For 15 point defects in crystals that contain zinc, we calculated the change in volume per atom and distance to the site's neighbours with PET-OMat-S, running UPET. Here is what came out.

\begin{tabular}{lrrrr}
\hline
crystal & crystal structure & defect & change in volume (\%) & mean distance to neighbours (Å) \\
\hline
ZnCdSeS & P3m1 & 12.5\% Br & 2.54 & 2.7928 \\
ZnSnAs2 & R3m & Te-doped, cell of 28 atoms & 2.30 & 2.7593 \\
MgZnCd2Se4 & Cm & Bi-doped, cell of 32 atoms & 1.92 & 2.8450 \\
ZnCu2SiS4 & Pmn2\_1 & Cd-doped, cell of 32 atoms & 1.61 & 2.5479 \\
LaZnHg2 & Heusler & Sn-doped, cell of 32 atoms & 1.24 & 3.2618 \\
Zn5SeS4 & R3m & Au-doped, cell of 30 atoms & 1.09 & 2.5213 \\
ZnS & wurtzite & 25\% Cr & 0.80 & 2.3838 \\
Y4MgZnS8 & F-43m & 6.25\% P & 0.50 & 2.3333 \\
MgZnCd2S2O2 & Amm2 & P-doped, cell of 32 atoms & 0.12 & 2.2943 \\
CdZnS2 & Cmc2\_1 & 12.5\% Sb, −2\% biaxial strain in the (10-10) plane & -0.26 & 2.6185 \\
MgZn2HgSe4 & Pmm2 & S-doped, cell of 32 atoms & -0.90 & 2.5000 \\
ZnO & P4\_2/mnm & 25\% Cu & -0.90 & 2.0048 \\
Zn2TeS & R3m & Cu-doped, cell of 28 atoms & -1.17 & 2.4697 \\
Zn2TeSe & P-4m2 & S-doped, cell of 32 atoms & -2.40 & 2.4022 \\
Zn3CdO4 & P3m1 & 16.7\% Al & -2.98 & 1.9007 \\
\hline
\end{tabular}

The distance to the site's neighbours is largest for Sn-doped LaZnHg2 and smallest for Zn3CdO4 with 16.7% Al, with values of 3.2618 Å and 1.9007 Å. As a rough rule here, the larger the change in volume per atom, the larger the distance to the site's neighbours. The trend does not hold for P-doped MgZnCd2S2O2 compared with Cu-doped Zn2TeS. With 0.12 % against -1.17 %, P-doped MgZnCd2S2O2 has the larger change in volume per atom, but its distance to the site's neighbours of 2.2943 Å is smaller than that of Cu-doped Zn2TeS, which is 2.4697 Å. The same happens with Y4MgZnS8 with 6.25% P and S-doped MgZn2HgSe4. At 0.50 %, Y4MgZnS8 with 6.25% P has the larger change in volume per atom (-0.90 % for S-doped MgZn2HgSe4), and still its distance to the site's neighbours of 2.3333 Å is smaller than the 2.5000 Å found for S-doped MgZn2HgSe4. Averaged over the 3 crystals that contain oxygen, the distance to the site's neighbours is 2.0666 Å. The other crystals average 2.6196 Å.